For 17 crystals that contain oxygen, the formation energy and band gap were computed with PBE, using SIESTA 5.4.2. The results are given in the table. Unlike the other columns, the mean atomic mass follows from the chemical formula and needs no calculation.

```
crystal     structure  formation energy (eV/atom)  mean atomic mass (u)  band gap (eV)
Ag2O        CdI2 type                      -0.013                    77          0.000
Na2SeO          P-6m2                      -0.872                    35          0.215
La2GaFeO6         R-3                      -2.556                    50          0.596
Mg2Ag2CO          R3m                      -0.029                    49          0.000
BaSrRu2O6      P4/mmm                      -1.873                    52          0.000
MgCu2SiO4       P-3m1                      -1.293                    30          0.000
MgTiCdSnO6         R3                      -2.143                    40          2.300
KScHf2O6         Amm2                      -3.151                    54          3.359
YFeNi4O8        F-43m                      -1.419                    36          0.000
YTiSO2         P4/mmm                      -2.486                    40          0.000
NbFePb2O6      P4/mmm                      -1.744                    66          0.000
Ca2HfSnO6        I4/m                      -2.791                    47          3.888
Ti2CdGeO6          R3                      -2.271                    38          1.378
MnPbO3            R3c                      -1.542                    62          0.000
Ga2Ge2O7        Fd-3m                      -1.540                    36          0.578
ZnBeO2           P3m1                      -1.971                    27          1.192
PbGeO3            R3c                      -1.330                    66          0.000
```

The formation energy and the band gap tend to move in opposite directions here: a higher formation energy usually comes with a smaller band gap. The trend does not hold for Ga2Ge2O7 and YTiSO2. The formation energy is -1.540 eV/atom for Ga2Ge2O7 and -2.486 eV/atom for YTiSO2, while the band gap is 0.578 eV and 0.000 eV respectively, so the band gap of Ga2Ge2O7 is larger. Ag2O has the highest formation energy in the table (-0.013 eV/atom), and KScHf2O6 the lowest (-3.151 eV/atom). As a rule, the band gaps obtained with PBE come out smaller than those measured.